### Crystals of space group P4/mmm compared by density, Poisson's ratio and elastic constant C33

For 9 crystals of space group P4/mmm, the density, Poisson's ratio and elastic constant C33 were computed at the PBE level with the unnamed code. The table gives the results.

```
crystal     density (g/cm³)  Poisson's ratio  C33 (GPa)
BaMg4Si3              2.881           0.1810        100
CsRbBr2               3.964           0.2867         30
GaInS2                4.942           0.3279        114
LiSn2BiO6             6.785           0.3009        273
CaLa2CdAg4            7.061           0.3818         67
SrCaTa2O6             7.364           0.3371        381
LaHf2CuO6             7.887           0.3544        316
HfTi2PbO6             8.130           0.4070        247
Ti2MnIr              10.134           0.2948        393
```

Of all entries, Ti2MnIr has the highest elastic constant C33, 393 GPa, and CsRbBr2 the lowest, 30 GPa. The elastic constant C33 and the density tend to move together. Where the elastic constant C33 is higher, the density is mostly higher too. Compare GaInS2 and CaLa2CdAg4: the elastic constant C33 is 114 GPa for GaInS2 and 67 GPa for CaLa2CdAg4, while the density is 4.942 g/cm³ and 7.061 g/cm³. Against the tendency, the density of GaInS2 is lower.